# Table of density of states near the Fermi level and transverse speed of sound for crystals that contain vanadium

I calculated density of states near the Fermi level and transverse speed of sound for 16 crystals that contain vanadium with PBEsol, using Quantum ESPRESSO. The results are collected in the table below.

| crystal | structure | DOS within 0.2 eV of the Fermi level (states/eV per atom) | transverse speed of sound (km/s) |
|---|---|---|---|
| Ta2VN3 | P-6m2 | 0.079 | 4.48 |
| TaVN2 | P-6m2 | 0.090 | 4.76 |
| VAlFe2 | Heusler | 0.107 | 4.60 |
| VGaFe2 | Heusler | 0.142 | 3.95 |
| HfVB2 | P4/mmm | 0.380 | 3.63 |
| ZrVC2 | P4/mmm | 0.467 | 5.34 |
| VP | NiAs type | 0.610 | 4.65 |
| VAl | Cmmm | 0.614 | 4.22 |
| VMo | CsCl type | 0.654 | 2.98 |
| V2WMo | Heusler | 0.686 | 2.51 |
| ScV2BrN2 | P-6m2 | 0.688 | 3.54 |
| TiVC | P4/nmm | 0.773 | 4.79 |
| VNiAs | half-Heusler | 0.930 | 2.41 |
| TaV2W | Heusler | 1.233 | 2.14 |
| TaV2 | cubic Laves | 1.292 | 1.94 |
| V3Si | Pm-3n | 1.506 | 2.42 |

On the whole, a higher density of states near the Fermi level goes with a lower transverse speed of sound in this table. This does not hold for TiVC and HfVB2. Although TiVC has the higher density of states near the Fermi level (0.773 states/eV per atom against 0.380 states/eV per atom), its transverse speed of sound of 4.79 km/s is higher than that of HfVB2, 3.63 km/s. The largest value of transverse speed of sound in this set, 5.34 km/s, is that of ZrVC2. The smallest, 1.94 km/s, is that of TaV2.